# Crystals that contain tantalum and their calculated longitudinal speed of sound and Debye temperature

Calculations with UPET at the PET-MAD-S 1.6 level yielded the longitudinal speed of sound and Debye temperature reported below for 10 crystals that contain tantalum.

```
crystal     structure  longitudinal speed of sound (km/s)  elastic Debye temperature (K)
TaNb           P4/nmm                               3.459                            174
TaSi4Ge4C         R3m                               5.014                            319
TaW2N3          P-6m2                               5.449                            428
ZrTa2NbSi2       Fmm2                               5.460                            412
TaVN             P3m1                               5.612                            407
TaNbC2         P4/mmm                               6.121                            515
Ta3V2C5          C2/m                               6.248                            551
Ta5NbN6         P-62m                               6.280                            542
Ta2NbV2C5          Cm                               6.474                            583
Ta2Nb2N5           Cm                               6.570                            533
```

The longitudinal speed of sound is highest for Ta2Nb2N5 (6.570 km/s) and lowest for TaNb (3.459 km/s). The Debye temperature and the longitudinal speed of sound tend to increase together, so that crystals whose Debye temperature is higher mostly show a higher longitudinal speed of sound. This trend does not hold for every pair, however. Of TaW2N3 and TaVN, TaW2N3 has the higher Debye temperature (428 K against 407 K), yet its longitudinal speed of sound (5.449 km/s) is lower than that of TaVN (5.612 km/s).